We calculate the band gap and density of 8 crystals of the NiAs type with PBEsol in VASP 6.6.1 and collect the values in the table below.

| crystal | band gap (eV) | density (g/cm³) |
|---|---|---|
| SrO | 3.0 | 5.08 |
| BN | 1.6 | 3.85 |
| BeS | 1.4 | 2.82 |
| CuI | 0.5 | 7.12 |
| CdTe | 0.0 | 7.27 |
| WSb | 0.0 | 12.01 |
| NiGe | 0.0 | 8.01 |
| TiTe | 0.0 | 6.99 |

Of all entries, WSb reaches the highest density (12.01 g/cm³), while BeS stays at the lowest (2.82 g/cm³). In most pairs of crystals, the one with the higher density has the smaller band gap. Compare SrO with BeS: SrO has the higher density (5.08 g/cm³ versus 2.82 g/cm³) but the larger band gap (3.0 eV versus 1.4 eV).